Computed bulk modulus and elastic constant C13 for crystals that contain oxygen

This table brings together 8 crystals that contain oxygen and their bulk modulus and elastic constant C13. The numbers come from PBEsol calculations run in the unnamed code.

| crystal | bulk modulus (GPa) | C13 (GPa) |
|---|---|---|
| K3Ta2NbO9 (P4/mmm) | 199 | 77.3 |
| SrSb2O6 (P-31m) | 97 | 51.5 |
| Li2WGeO6 (P4/m) | 171 | 75.8 |
| Li4TaNb2BiO12 (R3) | 118 | 75.0 |
| Lu2AlGaO6 (R3) | 187 | 124.3 |
| ZrTi2N2O (I4mm) | 255 | 109.6 |
| GaInO3 (R-3) | 189 | 120.0 |
| LiTaO3 (R3c) | 128 | 82.6 |

The bulk modulus ranges from 97 GPa for SrSb2O6 up to 255 GPa for ZrTi2N2O. If you sort the crystals by bulk modulus, the elastic constant C13 generally climbs along with it, if not at every single step.

K3Ta2NbO9 goes against this: its bulk modulus is higher than that of Lu2AlGaO6 (199 GPa against 187 GPa), yet its elastic constant C13 is lower (77.3 GPa against 124.3 GPa). The mean bulk modulus is 139 GPa among the 3 crystals that contain lithium, compared with 185 GPa among the rest. These results do not show whether each crystal can be made. Some of them exist only on paper so far.